Calculated distance to the site's neighbours, density of states near the Fermi level and change in volume per atom are tabulated for 7 point defects in crystals that contain bismuth. Calculations were done with PBE in the unnamed plane-wave code.

```json
[
  {"crystal": "CoBi3", "crystal structure": "Pnma", "defect": "8.33% In", "mean distance to neighbours (Å)": 2.81, "DOS within 0.4 eV of the Fermi level (states/eV per atom)": 0.7, "change in volume (%)": -1.5},
  {"crystal": "PdBi2", "crystal structure": "C2/m", "defect": "4.17% Sn", "mean distance to neighbours (Å)": 2.84, "DOS within 0.4 eV of the Fermi level (states/eV per atom)": 0.5, "change in volume (%)": -0.6},
  {"crystal": "In3TlBi3Sb", "crystal structure": "Amm2", "defect": "8.33% Zn", "mean distance to neighbours (Å)": 2.96, "DOS within 0.4 eV of the Fermi level (states/eV per atom)": 0.4, "change in volume (%)": -1.2},
  {"crystal": "NaScBi2Sb2", "crystal structure": "Amm2", "defect": "25% Pb", "mean distance to neighbours (Å)": 3.32, "DOS within 0.4 eV of the Fermi level (states/eV per atom)": 0.4, "change in volume (%)": 0.2},
  {"crystal": "GaBi", "crystal structure": "P4/nmm", "defect": "12.5% Cd", "mean distance to neighbours (Å)": 3.23, "DOS within 0.4 eV of the Fermi level (states/eV per atom)": 0.4, "change in volume (%)": -0.5},
  {"crystal": "Ga4Bi3As", "crystal structure": "Amm2", "defect": "S-doped, cell of 32 atoms", "mean distance to neighbours (Å)": 2.63, "DOS within 0.4 eV of the Fermi level (states/eV per atom)": 0.2, "change in volume (%)": 0.6},
  {"crystal": "Y2BiO2", "crystal structure": "I4/mmm", "defect": "10% S", "mean distance to neighbours (Å)": 2.51, "DOS within 0.4 eV of the Fermi level (states/eV per atom)": 0.1, "change in volume (%)": 4.1}
]
```

A higher density of states near the Fermi level mostly goes with a smaller change in volume per atom here. The trend is not followed by PdBi2 with 4.17% Sn and In3TlBi3Sb with 8.33% Zn. The density of states near the Fermi level of PdBi2 with 4.17% Sn is higher (0.5 states/eV per atom, against 0.4 states/eV per atom for In3TlBi3Sb with 8.33% Zn), while the change in volume per atom of PdBi2 with 4.17% Sn, at -0.6 %, is larger than the -1.2 % of In3TlBi3Sb with 8.33% Zn. Of all entries, CoBi3 with 8.33% In has the highest density of states near the Fermi level (0.7 states/eV per atom) and Y2BiO2 with 10% S the lowest (0.1 states/eV per atom).